### Band gaps calculated for crystals of three elements

This memo collects calculated band gaps for 13 crystals of three elements. The calculations were run with HSE06 in Quantum ESPRESSO 7.5. Before these calculations, the structures were relaxed with PBEsol. Unlike the other columns, the mean atomic mass comes from the formula alone, not from the calculations.

| crystal | structure | band gap (eV) | mean atomic mass (u) |
|---|---|---|---|
| SrTiN2 | P4/nmm | 1.86 | 41 |
| K3IO | Pm-3m | 2.34 | 52 |
| AgNbO3 | C2/m | 3.07 | 50 |
| YNbO4 | P-4m2 | 3.11 | 41 |
| Sr2RuH6 | Fm-3m | 3.59 | 31 |
| KHS | Pmc2_1 | 4.11 | 24 |
| ZrW2O8 | C2/m | 4.44 | 53 |
| BaZrO3 | cubic perovskite | 4.71 | 55 |
| MgTiO3 | R-3 | 5.30 | 24 |
| La4Hf3O12 | R-3 | 5.58 | 68 |
| RbZnCl3 | P6_3/mmc | 5.58 | 51 |
| LaScO3 | R-3c | 5.78 | 46 |
| Li3PO4 | Pmn2_1 | 7.84 | 14 |

Of the crystals in the table, Li3PO4 has the largest band gap, at 7.84 eV, and SrTiN2 has the smallest, at 1.86 eV. No consistent pattern links the band gap to the mean atomic mass here.